**Computed values: energy above the bulk, mean nearest-neighbour distance and minimum direct gap of sheets that contain silicon**

Each row is one of 8 sheets that contain silicon. The energy above the bulk, mean nearest-neighbour distance and minimum direct gap come from calculations with PBE+D3(BJ). The program was VASP.

| crystal | form | energy above the bulk (J/m²) | mean nearest-neighbour distance (Å) | minimum direct gap (eV) |
|---|---|---|---|---|
| SiPbCS | 2 layers | 0.2 | 2.0326 | 0.37 |
| SiSeS | 2 layers | 0.4 | 2.3723 | 1.22 |
| Si3GeC2O4 | single layer | 0.4 | 1.7307 | 2.31 |
| PtSiTeSe2S | 2 layers | 0.5 | 2.4350 | 0.84 |
| Hg6Si2O7 | 2 layers | 1.0 | 1.8417 | 1.76 |
| SiS2 | single layer | 0.3 | 2.1543 | 2.26 |
| SiP | 2 layers | 0.4 | 2.2642 | 1.50 |
| SiPbAs2 | single layer | 0.3 | 2.4592 | 0.28 |

Crystals with a larger mean nearest-neighbour distance tend to have a smaller minimum direct gap. The rule is not strict. Compare SiSeS and SiPbCS. SiSeS has the larger mean nearest-neighbour distance, 2.3723 Å against 2.0326 Å. But its minimum direct gap, 1.22 eV, is larger than the 0.37 eV of SiPbCS.